### Table of point defects in crystals that contain iodine with their distance to the site's neighbours, maximum gap near the Fermi level and maximum atomic spin moment

For 7 point defects in crystals that contain iodine, the table gives the distance to the site's neighbours, maximum gap near the Fermi level and maximum atomic spin moment that r2SCAN+D3(BJ) calculations in VASP 6.6.1 yield.

```
crystal  crystal structure                      defect  mean distance to neighbours (Å)  max. gap near the Fermi level (eV)  max. spin moment of an atom (μB)
MgI2             CdI2 type  Se-doped, cell of 27 atoms                           2.6462                                3.34                              0.45
BiSeI                 Pnma  Te-doped, cell of 24 atoms                           3.1241                                0.92                              0.43
SbI3Cl8                P-1                    16.7% Se                           2.4828                                0.48                              0.21
BiSI                  Pnma  Te-doped, cell of 24 atoms                           3.1182                                1.07                              0.45
SbSI                  Pnma  Ge-doped, cell of 24 atoms                           2.3687                                1.07                              0.22
SbI3                   R-3  Te-doped, cell of 32 atoms                           2.9602                                1.77                              0.43
SbSeI                 Pnma                    8.33% Te                           2.9606                                1.06                              0.39
```

Splitting the table, we find a mean maximum atomic spin moment of 0.31 μB for the 4 crystals that contain antimony and of 0.44 μB for all others. As a rule, the maximum gap near the Fermi level is larger where the maximum atomic spin moment is larger. Compare Te-doped BiSeI with Ge-doped SbSI: the maximum atomic spin moment is 0.43 μB for Te-doped BiSeI and 0.22 μB for Ge-doped SbSI, while the maximum gap near the Fermi level is 0.92 eV and 1.07 eV. So the crystal with the larger maximum atomic spin moment here has the smaller maximum gap near the Fermi level.